**The transverse speed of sound and formation energy of crystals of four elements**

The table lists the transverse speed of sound and formation energy of 14 crystals of four elements, calculated with PET-OMAD-S in UPET 0.3.1.

<table>
<tr><th>crystal</th><th>structure</th><th>transverse speed of sound (km/s)</th><th>formation energy (eV/atom)</th></tr>
<tr><td>Sc2Al2InN5</td><td>C2/m</td><td>5.13</td><td>-1.26</td></tr>
<tr><td>Mg2TiGeSe6</td><td>R3</td><td>2.09</td><td>-0.80</td></tr>
<tr><td>ZrNbSiC</td><td>R3m</td><td>3.03</td><td>-0.68</td></tr>
<tr><td>Sr2Hf2Pb2As</td><td>Cc</td><td>1.60</td><td>-0.45</td></tr>
<tr><td>Sn6Te2Se3S</td><td>Pm</td><td>1.90</td><td>-0.39</td></tr>
<tr><td>GeSnTeS</td><td>R3m</td><td>2.02</td><td>-0.26</td></tr>
<tr><td>CuAg3Ge2S6</td><td>P1</td><td>1.87</td><td>-0.25</td></tr>
<tr><td>Hg6Sn2TeSe7</td><td>Pm</td><td>1.34</td><td>-0.21</td></tr>
<tr><td>InBAsN</td><td>R3m</td><td>3.18</td><td>-0.13</td></tr>
<tr><td>Al3Ga3InSb7</td><td>Cm</td><td>2.27</td><td>-0.11</td></tr>
<tr><td>In5Bi2AsP2</td><td>Cm</td><td>1.79</td><td>-0.06</td></tr>
<tr><td>Ga3In3As2N4</td><td>P3m1</td><td>2.60</td><td>-0.05</td></tr>
<tr><td>NbSiGeC</td><td>P3m1</td><td>3.07</td><td>0.14</td></tr>
<tr><td>In3BSb2As2</td><td>Amm2</td><td>1.95</td><td>0.14</td></tr>
</table>

The transverse speed of sound varies without a discernible dependence on the formation energy.